## Formation energy and mean nearest-neighbour distance for crystals that contain iron: calculated values

The table below gives the formation energy and mean nearest-neighbour distance of 12 crystals that contain iron, as calculated with optB88-vdW in SIESTA 5.4.2. The column with the mean atomic mass is given by the formula alone and is not a calculated result.

| crystal | structure | formation energy (eV/atom) | mean atomic mass (u) | mean nearest-neighbour distance (Å) |
|---|---|---|---|---|
| Mn2FePd | P4/mmm | 0.038 | 68.0 | 2.5304 |
| FeSi | CsCl type | −0.331 | 42.0 | 2.4046 |
| HfFeB | P-62m | −0.636 | 81.7 | 2.3286 |
| MgZnFe2F10 | C2 | −2.681 | 28.0 | 1.9392 |
| Fe2GeP | P-6m2 | −0.133 | 53.8 | 2.3192 |
| FeCoNiPt | Pmmm | −0.132 | 92.1 | 2.5821 |
| Cr3Fe2O8 | R3m | −1.943 | 30.4 | 1.9097 |
| FeClO | Pmmn | −1.211 | 35.8 | 2.0768 |
| Mn2FeCo | P4/mmm | 0.042 | 56.2 | 2.4457 |
| ZnFeNi2 | Pmmm | −0.169 | 59.7 | 2.4950 |
| MnFe3 | Cmmm | 0.038 | 55.6 | 2.4371 |
| Fe3Co3Ni2 | Pmmm | −0.023 | 57.7 | 2.4741 |

The mean nearest-neighbour distance and the mean atomic mass broadly rise together: the crystals with a larger mean nearest-neighbour distance mostly have a higher mean atomic mass. This does not hold for Mn2FeCo and HfFeB. The mean nearest-neighbour distance of Mn2FeCo is larger (2.4457 Å against 2.3286 Å), but its mean atomic mass is lower, at 56.2 u against 81.7 u. HfFeB and Fe2GeP have nearly the same mean nearest-neighbour distance (2.3286 Å and 2.3192 Å), but clearly different mean atomic masses: 81.7 u and 53.8 u. The mean nearest-neighbour distance is largest for FeCoNiPt (2.5821 Å) and smallest for Cr3Fe2O8 (1.9097 Å).